The table below lists the band gap, ionisation energy and electron affinity of 16 films with (001) faces. All values were calculated with HSE06 in VASP 6.6.1. For the relaxation of the crystal structures, r2SCAN was used, a different method from the one behind these values.

```
crystal,crystal structure,film,band gap (eV),ionisation energy (eV),electron affinity (eV)
KTcO4(001),I4_1/a,6.3 Å,4.9,8.69,3.8
MgH2(001),rutile,13.5 Å,4.4,6.08,1.7
NaIO4(001),I4_1/a,5.9 Å,4.4,9.57,5.2
TiGeO4(001),P2_1/c,7.4 Å,3.5,7.75,4.2
CaC2(001),I4/mmm,12.7 Å,3.0,6.98,4.0
YWN3(001),C2/c,5.8 Å,2.7,5.92,3.2
Rb2CuBr2Cl2(001),Cmce,7.1 Å,2.5,7.23,4.7
GaAs(001),Pa-3,3.5 Å,2.4,5.91,3.5
Cu2S(001),P4_32_12,7.8 Å,2.1,5.39,3.3
RuS2(001),Pa-3,5.6 Å,2.0,5.69,3.7
TaVO5(001),P2_1/m,12.4 Å,1.9,6.85,5.0
PbSe(001),rock salt,9.4 Å,1.3,4.85,3.5
CdO(001),rock salt,9.4 Å,1.0,5.71,4.7
InAs(001),Pa-3,11.1 Å,0.9,5.11,4.2
GaInS3(001),C2/m,14.0 Å,0.8,6.23,5.5
SnSe(001),rock salt,9.0 Å,0.6,4.30,3.7
```

KTcO4(001) has the largest band gap in the table (4.9 eV), while the smallest band gap belongs to SnSe(001) (0.6 eV). Crystals with a higher ionisation energy mostly have a larger band gap as well, although this is a tendency and not a strict rule.

GaInS3(001) departs from this tendency: its ionisation energy is higher than that of Cu2S(001) (6.23 eV against 5.39 eV), yet its band gap is smaller (0.8 eV against 2.1 eV). A further exception is Rb2CuBr2Cl2(001). Its ionisation energy is higher than that of MgH2(001) (7.23 eV compared with 6.08 eV), yet its band gap (2.5 eV) is smaller than that of MgH2(001) (4.4 eV).